**Minimum direct gap, volume per atom, effective hole mass and density of crystals that contain oxygen**

For 10 crystals that contain oxygen, the table gives the minimum direct gap, volume per atom, effective hole mass and density. These values come from calculations with revPBE, carried out in VASP 6.6.1.

| crystal | structure | minimum direct gap (eV) | volume per atom (Å³) | hole mass (mₑ) | density (g/cm³) |
|---|---|---|---|---|---|
| KHf2BiO6 | Amm2 | 3.825 | 14.683 | 1.866 | 7.928 |
| KScHf2O6 | Amm2 | 3.594 | 14.274 | 1.853 | 6.247 |
| KYHf2O6 | Amm2 | 4.548 | 14.291 | 1.709 | 6.751 |
| KLaHf2O6 | Amm2 | 3.856 | 14.375 | 1.448 | 7.289 |
| Sr2HfPbO6 | Fm-3m | 2.127 | 15.164 | 1.311 | 7.194 |
| Sr2ZrHfO6 | Fm-3m | 3.502 | 14.614 | 1.308 | 6.147 |
| Sr2HfSnO6 | Fm-3m | 3.651 | 14.276 | 1.242 | 6.612 |
| Sr2HfGeO6 | Fm-3m | 4.016 | 12.893 | 1.204 | 6.728 |
| Y2O3 | P-3m1 | 4.379 | 14.012 | 0.916 | 5.352 |
| Ba2NbInO6 | P4/mmm | 1.336 | 15.362 | 0.661 | 6.252 |

There is an inverse tendency here: a larger volume per atom usually comes with a smaller minimum direct gap. One exception is KLaHf2O6 compared with KScHf2O6. Although the volume per atom of KLaHf2O6 is larger, at 14.375 Å³ against 14.274 Å³, its minimum direct gap of 3.856 eV is larger than the 3.594 eV of KScHf2O6. Likewise, when we compare KYHf2O6 with Sr2HfGeO6, KYHf2O6 has the larger volume per atom of the two, at 14.291 Å³ versus 12.893 Å³, whereas its minimum direct gap, 4.548 eV, is larger than that of Sr2HfGeO6, which is 4.016 eV. The minimum direct gap spans from 1.336 eV for Ba2NbInO6 up to 4.548 eV for KYHf2O6. Consider the series KScHf2O6 3.594 eV, KYHf2O6 4.548 eV, KLaHf2O6 3.856 eV. Only one element changes, moving down its group, and the minimum direct gap does not follow a single direction. It is usual for revPBE to give slightly larger volumes than measured. The densities are then slightly too low.